### The mean nearest-neighbour distance and density of states near the Fermi level of crystals that contain nitrogen

Listed below are 9 crystals that contain nitrogen together with their mean nearest-neighbour distance and density of states near the Fermi level, as calculated in VASP at the PBE+D3(BJ) level.

```
crystal,structure,mean nearest-neighbour distance (Å),DOS within 0.2 eV of the Fermi level (states/eV per atom)
Ca2N,R-3m,2.4118,0.316
AlInSbN,Pm,2.1992,0.288
AlAsPN,P-6m2,2.1640,0.647
InBPN,P3m1,1.9970,0.226
Al2B2SbN3,R3m,1.7904,0.106
Ga2B3PN4,R3m,1.7059,0.147
BeSiN2,P-6m2,1.6810,0.095
B2SbN,Cmm2,1.6323,0.236
AlB3AsN3,Pmm2,1.4905,0.106
```

The largest mean nearest-neighbour distance in the table belongs to Ca2N, at 2.4118 Å, and the smallest to AlB3AsN3, at 1.4905 Å. There is a tendency, rather than a strict rule, for a higher density of states near the Fermi level to accompany a larger mean nearest-neighbour distance. Compare B2SbN with Al2B2SbN3. The density of states near the Fermi level is 0.236 states/eV per atom for B2SbN and 0.106 states/eV per atom for Al2B2SbN3, so B2SbN has the higher density of states near the Fermi level, but its mean nearest-neighbour distance is smaller: 1.6323 Å against 1.7904 Å.